## Point defects in crystals that contain rhodium: change in volume per atom and distance to the site's neighbours

Here we compare 16 point defects in crystals that contain rhodium. For each, the table gives the change in volume per atom and distance to the site's neighbours. These were calculated with SevenNet-0, using SevenNet.

```
crystal,crystal structure,defect,change in volume (%),mean distance to neighbours (Å)
RhSn2,I4/mcm,"Ga-doped, cell of 24 atoms",-1.248,3.2200
RhRu,P-3m1,25% Pt,1.225,2.7761
Al3Rh,P4/mmm,"Au-doped, cell of 32 atoms",1.107,2.7606
PtRh,R-3m,25% Ni,-4.030,2.7292
AlRh,CsCl type,12.5% Mo,2.224,2.6947
Al4CuRh,I422,"Au-doped, cell of 24 atoms",1.547,2.6871
FeRh,CsCl type,"Ag-doped, cell of 32 atoms",0.625,2.6702
Al2RhRu,P4/mmm,25% Mn,-0.262,2.6616
MnAl2FeRh4,P4/mmm,"Co-doped, cell of 32 atoms",-0.574,2.6031
Al4Co3Rh,Im-3m,"Fe-doped, cell of 32 atoms",0.058,2.5349
MnRhAs,P-62m,11.1% Cu,0.275,2.5278
CaRh2O4,spinel,6.25% F,-4.378,2.4009
RhO2,P4_2/mnm,"Cl-doped, cell of 24 atoms",3.932,2.2630
Rh6Sn5B2,P-62m,"O-doped, cell of 26 atoms",-0.397,2.2561
PtRhO4,Cmmm,"Fe-doped, cell of 24 atoms",-0.986,2.0092
CaRhO3,Cmcm,16.7% N,1.285,1.8617
```

There is no clear tendency linking the distance to the site's neighbours to the change in volume per atom here. Cl-doped RhO2 and O-doped Rh6Sn5B2 have nearly the same distance to the site's neighbours: 2.2630 Å and 2.2561 Å. Their change in volume per atom differs clearly: 3.932 % against -0.397 %. The range of the change in volume per atom runs from -4.378 % for CaRh2O4 with 6.25% F to 3.932 % for Cl-doped RhO2.